### Calculated elastic constant C11, Fermi velocity and Young's modulus for crystals that contain silver

Calculated values of elastic constant C11, Fermi velocity and Young's modulus for 12 crystals that contain silver follow. All runs used LDA in VASP.

\begin{tabular}{lrrrr}
\hline
crystal & structure & C11 (GPa) & mean Fermi velocity (×10⁵ m/s) & Young's modulus (GPa) \\
\hline
Li3Ag & Fm-3m & 34 & 7.224 & 23.8 \\
Li2AgSn & Heusler & 63 & 11.137 & 59.8 \\
Li2AlAg & Heusler & 64 & 10.652 & 66.7 \\
LiAg & CsCl type & 64 & 10.133 & 45.6 \\
YAg & CsCl type & 116 & 5.365 & 88.0 \\
CdAg & CsCl type & 117 & 14.773 & 62.2 \\
LiAlAg2 & Heusler & 120 & 12.333 & 104.5 \\
AlCuAg & half-Heusler & 127 & 11.652 & 30.0 \\
CdAg & P4/mmm & 138 & 14.660 & 66.3 \\
Ag3Hg & Cu3Au type & 149 & 13.299 & 84.7 \\
Ni2AgSn & Heusler & 187 & 6.628 & 103.7 \\
CoAg & WC type & 279 & 2.586 & 153.9 \\
\hline
\end{tabular}

CoAg has the highest Young's modulus in the table (153.9 GPa), and Li3Ag has the lowest (23.8 GPa). Where the elastic constant C11 is higher, the Young's modulus is mostly higher as well. AlCuAg runs against this: its elastic constant C11 is higher than that of Li2AlAg (127 GPa against 64 GPa), but its Young's modulus is lower (30.0 GPa against 66.7 GPa).